## Crystals of three elements, calculated volume per atom, formation energy and band gap

The table lists volume per atom, formation energy and band gap for 10 crystals of three elements, calculated with PBE in ABINIT. Mean atomic masses follow from the chemical formulas and are not results of the calculations.

| crystal | structure | mean atomic mass (u) | volume per atom (Å³) | formation energy (eV/atom) | band gap (eV) |
|---|---|---|---|---|---|
| TaAgO3 | R-3c | 67 | 12.389 | −1.98 | 1.972 |
| Lu2ZrB6 | R-3m | 56 | 10.805 | −0.80 | 0.000 |
| TiAlRu2 | P4/mmm | 69 | 14.121 | −0.73 | 0.000 |
| NbAl2Ru3 | P-3m1 | 75 | 14.392 | −0.64 | 0.000 |
| V3CdN | Pm-3m | 56 | 12.973 | −0.38 | 0.000 |
| Mg3CdN | Pm-3m | 40 | 16.758 | −0.33 | 0.000 |
| TaFeSb | half-Heusler | 120 | 17.579 | −0.27 | 0.869 |
| Ga2PN | P3m1 | 46 | 16.169 | −0.18 | 0.000 |
| InAlSb2 | P3m1 | 96 | 33.189 | −0.12 | 0.165 |
| NbWMo2 | P2/m | 117 | 16.378 | −0.07 | 0.000 |

A higher formation energy generally goes with a larger volume per atom in this set. One exception is Ga2PN compared with Mg3CdN: its formation energy is higher (−0.18 eV/atom against −0.33 eV/atom), but its volume per atom is smaller (16.169 Å³ against 16.758 Å³). The mean volume per atom is 20.567 Å³ for the 3 crystals that contain aluminium and 14.722 Å³ for the remainder. Measured volumes are usually slightly smaller than those from PBE, so the densities here are likely slightly too low.